## Band gap and lattice parameter a of crystals of space group P4/nmm that contain oxygen

Each row is one of 8 crystals of space group P4/nmm that contain oxygen. The columns give band gap and lattice parameter a. Every value was calculated with r2SCAN+rVV10, using VASP.

```
crystal  band gap (eV)  a (Å)
CdCuO2            0.00   3.94
SnO               0.00   3.80
NiO               0.00   3.69
GeO               1.01   3.55
CdGeO2            1.57   3.90
BiIO              1.88   3.99
MgPbO2            2.27   3.96
SrO               4.15   4.41
```

Sorting by lattice parameter a roughly sorts by band gap too. The crystals with a larger lattice parameter a mostly show a larger band gap. CdCuO2 and GeO form an exception. CdCuO2 has a larger lattice parameter a (3.94 Å against 3.55 Å). Its band gap is smaller all the same (0.00 eV against 1.01 eV). No crystal here exceeds SrO in lattice parameter a, at 4.41 Å. None falls below GeO, at 3.55 Å.